This table holds calculated values, not measured ones: the minimum direct gaps of 11 crystals that contain oxygen, obtained with revTPSS in VASP 6.6.1. For the structures themselves I relied on a prior relaxation with PBE. The mean atomic mass is not a result of the calculations. It follows from the formula.

| crystal | mean atomic mass (u) | minimum direct gap (eV) |
|---|---|---|
| TiO2 (fluorite) | 26.62 | 1.84 |
| LaAgO2 (R-3m) | 69.69 | 3.16 |
| WO3 (P4/nmm) | 57.96 | 0.50 |
| TiSiO4 (P2) | 23.32 | 3.97 |
| ZrHf2TiO8 (Pmm2) | 52.01 | 2.40 |
| Sn2Bi2O7 (Fd-3m) | 69.76 | 2.95 |
| LaSc2BiO6 (P3m1) | 53.38 | 2.00 |
| SiGe2PbO8 (C2) | 42.38 | 1.84 |
| Ba2Li2Mg2O5 (P-3m1) | 37.92 | 1.92 |
| LuY2ClO4 (P4/mmm) | 56.53 | 2.27 |
| SrTi2SnO6 (P4/mmm) | 39.81 | 1.69 |

Knowing the mean atomic mass of a crystal in this table tells me little about its minimum direct gap. I should add that such calculations leave open whether each of these crystals can be made. Some of them exist only on paper.